# Band gap and density for a set of crystals of space group Cm that contain oxygen

All entries are calculated values: the band gap and density of 14 crystals of space group Cm that contain oxygen, computed with vdW-DF-C09 using SIESTA.

```
crystal     band gap (eV)  density (g/cm³)
Ta3NbN4O4           1.988              7.8
LaTa2AlO8           3.057              6.4
LaTi2SbO6           0.000              6.2
Zn2CdO3             0.286              6.1
Ba2SrTi3O9          1.988              5.8
AlInO3              1.743              5.7
HfAlGaMoO8          1.652              5.6
LaScTi2O6           0.000              5.2
Al2GaInO6           2.278              5.1
AlGaO3              2.915              4.8
MgZn2O3             1.571              4.7
LaNb2AlO8           2.747              4.7
V3MoO8              0.000              4.6
Ca3NbVO8            3.509              3.7
```

With 7.8 g/cm³, Ta3NbN4O4 has the highest density of all entries, whereas the density of Ca3NbVO8, 3.7 g/cm³, is the lowest. No clear relation between band gap and density is apparent in this table.